Computed band gap and effective electron mass for a set of crystals of four elements

In this example, 11 crystals of four elements are compared. Their band gap and effective electron mass were calculated with HSE06, using VASP. The crystal structures used here had been relaxed beforehand with a different method, r2SCAN.

| crystal | band gap (eV) | electron mass (mₑ) |
|---|---|---|
| Pb4TeSO10 (Cm) | 2.9 | 0.538 |
| CaZnC2O6 (R-3) | 6.2 | 0.970 |
| GaIn2As2P (I-4m2) | 0.9 | 0.053 |
| Li4SiGeS6 (P1) | 3.8 | 1.182 |
| Si2GeSnO8 (Pm) | 4.3 | 0.356 |
| CuAg2PS4 (I-4) | 2.4 | 0.238 |
| Ca6Si2SO (C2/m) | 1.2 | 0.252 |
| K2BiSbO4 (C2) | 2.7 | 0.594 |
| AgHgSI (Pmma) | 2.3 | 0.261 |
| ZrHf2TiO8 (C2/m) | 4.1 | 1.076 |
| ZrHf2GeO8 (C2/m) | 4.1 | 0.615 |

For Li4SiGeS6, the effective electron mass is largest in the table, at 1.182 mₑ. For GaIn2As2P, it is smallest, at 0.053 mₑ. When the crystals are compared in pairs, the one with the larger effective electron mass usually also has the larger band gap. An exception to this tendency is formed by Li4SiGeS6 and Si2GeSnO8. The effective electron mass of Li4SiGeS6 is larger (1.182 mₑ against 0.356 mₑ), yet its band gap (3.8 eV) is smaller than that of Si2GeSnO8 (4.3 eV). Calculations of this kind do not show whether all of these crystals can be made. Some of them exist only on paper.